**Crystals of space group Pmmn that contain carbon: calculated formation energy and density of states near the Fermi level**

The table below lists the formation energy and density of states near the Fermi level of 7 crystals of space group Pmmn that contain carbon, calculated with r2SCAN in GPAW 26.7.0. The values of the mean atomic mass derive from the formula of each crystal, not from the calculations.

```
crystal,mean atomic mass (u),formation energy (eV/atom),DOS within 0.2 eV of the Fermi level (states/eV per atom)
Hf2SiC,99.27,-0.7276,0.2
ZrHfC2,73.43,-1.1038,0.1
Nb2SiC,56.48,-0.3912,0.5
Zr2SiC,55.64,-0.7699,0.2
ZrNbC2,52.04,-0.8973,0.3
RuC2,41.70,0.4679,0.6
ZrTiC2,40.78,-0.9822,0.1
```

The data suggest that the formation energy is generally higher in crystals whose density of states near the Fermi level is higher. Not all crystals follow this pattern. The density of states near the Fermi level is higher for ZrNbC2 (0.3 states/eV per atom) than for Hf2SiC (0.2 states/eV per atom), whereas the formation energy of ZrNbC2 (−0.8973 eV/atom) is lower than that of Hf2SiC (−0.7276 eV/atom).